Point defects in crystals that contain phosphorus and their calculated change in volume per atom and distance to the site's neighbours

We consider 15 point defects in crystals that contain phosphorus. Their change in volume per atom and distance to the site's neighbours, given in the table, are results of SevenNet-0 calculations carried out in SevenNet 0.13.0.

```
crystal,crystal structure,defect,change in volume (%),mean distance to neighbours (Å)
LaYP2O8,I-4m2,16.7% Ge,2.6,1.762
In4SbAsP2,R3m,25% Sn,2.3,2.771
NbPO5,P4/nmm,"As-doped, cell of 28 atoms",2.0,1.697
K2NaInP2,C2/c,"Pb-doped, cell of 24 atoms",1.2,2.827
NbP,I4_1md,"Se-doped, cell of 36 atoms",0.7,2.654
In2SbP,P3m1,"Sn-doped, cell of 36 atoms",0.5,2.779
Al4SbAs2P,P-42m,"Si-doped, cell of 64 atoms",0.4,2.453
AlP,wurtzite,"Se-doped, cell of 36 atoms",0.4,2.510
In3AsPN,P3m1,5.56% Sn,0.3,2.588
BP,zinc blende,"Si-doped, cell of 54 atoms",0.2,2.017
SrPt3P,P4/nmm,"K-doped, cell of 30 atoms",0.1,3.344
Al4GaInAs2P4,C2,"Ge-doped, cell of 36 atoms",0.0,2.485
Al4SbAsP2,Pm,"Ge-doped, cell of 32 atoms",-0.1,2.460
Ga6SbAs2P3,P3m1,16.7% Fe,-3.8,2.317
Ga3As2P,I-4m2,"C-doped, cell of 30 atoms",-4.0,2.074
```

Among these crystals, LaYP2O8 with 16.7% Ge has the largest change in volume per atom and C-doped Ga3As2P the smallest. In this table, the distance to the site's neighbours and the change in volume per atom show no clear relation to each other. Grouping the table, we obtain a mean change in volume per atom of -2.6 % for the 3 crystals that contain gallium and of 0.9 % for all others.